# Mean nearest-neighbour distance and density in crystals of the Cu3Au type that contain tin

The mean nearest-neighbour distance and density of 6 crystals of the Cu3Au type that contain tin were calculated with LDA in VASP 6.6.1 and are tabulated below.

```
crystal,mean nearest-neighbour distance (Å),density (g/cm³)
Pt3Sn,2.82,18.42
Pd3Sn,2.79,11.85
Ag3Sn,2.92,10.45
Ce3Sn,3.27,9.02
LaSn3,3.32,7.93
YSn3,3.25,7.58
```

Mean nearest-neighbour distance and density tend to move in opposite directions, a larger mean nearest-neighbour distance mostly going with a lower density. Pt3Sn departs from this: its mean nearest-neighbour distance is larger than that of Pd3Sn (2.82 Å against 2.79 Å), yet its density is higher (18.42 g/cm³ against 11.85 g/cm³). Of the crystals listed, LaSn3 has the largest mean nearest-neighbour distance (3.32 Å) and Pd3Sn the smallest mean nearest-neighbour distance (2.79 Å).